The data set covers 16 films with (11-20) faces. For each of them it gives the band gap, electron affinity and surface energy, calculated with PBE using VASP 6.6.1.

| crystal | crystal structure | film | band gap (eV) | electron affinity (eV) | surface energy (J/m²) |
|---|---|---|---|---|---|
| CdSnTe3(11-20) | R3m | 8.9 Å | 0.75 | 4.0 | -0.002 |
| Cs2O(11-20) | R-3m | 4.2 Å | 0.74 | 1.3 | 0.084 |
| CaCdAsCl(11-20) | P-6m2 | 4.7 Å | 1.99 | 2.8 | 0.149 |
| Zn2Hg2SeS3(11-20) | P3m1 | 6.1 Å | 1.62 | 4.3 | 0.217 |
| MnCdSe2(11-20) | R3m | 4.3 Å | 0.70 | 4.2 | 0.268 |
| Rb2SnF6(11-20) | P-3m1 | 9.3 Å | 4.88 | 3.3 | 0.269 |
| Mg4Te3Se(11-20) | P3m1 | 11.3 Å | 2.48 | 3.4 | 0.281 |
| Al4Bi2SbP(11-20) | P3m1 | 8.7 Å | 0.97 | 3.7 | 0.307 |
| In5Sb2As2P(11-20) | R3m | 6.7 Å | 0.51 | 4.3 | 0.411 |
| ZnSiP2(11-20) | P3m1 | 9.5 Å | 0.16 | 4.8 | 0.448 |
| AlGa2As2P(11-20) | P3m1 | 4.0 Å | 1.82 | 3.7 | 0.506 |
| Sc2SeC(11-20) | P3m1 | 7.6 Å | 1.21 | 2.6 | 0.598 |
| Al2AsP(11-20) | R3m | 7.9 Å | 1.28 | 4.3 | 0.767 |
| AlGaAg2O4(11-20) | P-3m1 | 7.4 Å | 1.01 | 4.3 | 0.953 |
| AlGaCu2O4(11-20) | P-3m1 | 7.4 Å | 0.88 | 3.9 | 1.039 |
| LuYO3(11-20) | P3m1 | 3.6 Å | 2.74 | 2.0 | 1.189 |

The highest surface energy in the table belongs to LuYO3(11-20), at 1.189 J/m², and the lowest to CdSnTe3(11-20), at -0.002 J/m². No clear connection between surface energy and band gap can be seen in these data. Similar surface energy (0.268 J/m² for MnCdSe2(11-20), 0.269 J/m² for Rb2SnF6(11-20)) goes here with a clearly different band gap (0.70 eV and 4.88 eV). Averaged over the 4 crystals that contain oxygen, the surface energy is 0.816 J/m², against 0.352 J/m² for the rest.